The calculations used SevenNet-l3i5 as implemented in SevenNet. They were carried out for 8 point defects in crystals that contain carbon. The table gives the resulting distance to the site's neighbours, change in volume per atom and substitution energy.

```
crystal    crystal structure                      defect  mean distance to neighbours (Å)  change in volume (%)  substitution energy (eV)
HfTi3C2N2             P4/mmm  Sn-doped, cell of 32 atoms                            2.270                 2.118                     5.267
Hf2CN                 P4/mmm  Cl-doped, cell of 32 atoms                            2.473                 2.678                     3.096
Hf5C2N3                 R-3m   B-doped, cell of 30 atoms                            2.333                 0.757                     0.982
SiC              zinc blende  Al-doped, cell of 32 atoms                            2.012                 1.026                     0.642
Si3Ge2C                I-4m2   N-doped, cell of 30 atoms                            2.116                 1.380                    −0.794
TaNbC2                P4/mmm  Ti-doped, cell of 32 atoms                            2.212                −0.647                    −1.103
Zr2NbCN2                Imm2   O-doped, cell of 30 atoms                            2.372                 0.118                    −1.256
ZrC                 P6_3/mmc   N-doped, cell of 32 atoms                            2.304                −0.658                    −2.551
```

The table shows a tendency. A larger change in volume per atom usually comes with a higher substitution energy. N-doped Si3Ge2C does not fit this pattern when set beside B-doped Hf5C2N3. Its change in volume per atom is larger, 1.380 % against 0.757 %. Its substitution energy is lower, −0.794 eV against 0.982 eV.

No crystal in the table exceeds the change in volume per atom of Cl-doped Hf2CN, which is 2.678 %. None falls below that of N-doped ZrC, which is −0.658 %. The 3 crystals that contain hafnium have a mean change in volume per atom of 1.851 %. The others have a mean of 0.244 %. The defect energies assume neutral defects. Atoms added or removed are exchanged with the pure elements.